**Point defects in crystals that contain molybdenum: calculated defect formation energy, outward shift of the neighbours and density of states near the Fermi level**

The table below contains 6 point defects in crystals that contain molybdenum, together with their defect formation energy, outward shift of the neighbours and density of states near the Fermi level as calculated in CP2K 2026.2 with optB88-vdW.

| crystal | crystal structure | defect | defect formation energy (eV) | mean outward shift of neighbours (Å) | DOS within 0.4 eV of the Fermi level (states/eV per atom) |
|---|---|---|---|---|---|
| NbW2MoSe8 | P-6m2 | Mo-on-W antisite, cell of 36 atoms | -0.4 | 0.0 | 0.26 |
| TaWMoS6 | – | S vacancy (next to 1 Ta and 2 W), sheet, cell of 26 atoms | 3.5 | 0.0 | 0.43 |
| ReMo3S8 | Pmm2 | Mo vacancy (site 3 of 3), cell of 23 atoms | 6.3 | 0.0 | 0.63 |
| TaMoSe2S2 | P-6m2 | Se vacancy, cell of 23 atoms | 2.9 | -0.1 | 0.48 |
| Ta2WMoS8 | Pmm2 | S vacancy (next to 1 Mo and 2 Ta), cell of 23 atoms | 3.4 | -0.1 | 0.41 |
| VReMo2S8 | Pmm2 | Mo-on-S antisite (next to 2 Mo and 1 Re), cell of 24 atoms | 3.1 | -0.1 | 0.33 |

Crystals with a higher density of states near the Fermi level tend to have a higher defect formation energy as well. An exception is found in the Se vacancy in TaMoSe2S2 and the S vacancy in Ta2WMoS8: although the density of states near the Fermi level of the Se vacancy in TaMoSe2S2 is higher (0.48 states/eV per atom against 0.41 states/eV per atom), its defect formation energy is lower than that of the S vacancy in Ta2WMoS8 (2.9 eV against 3.4 eV).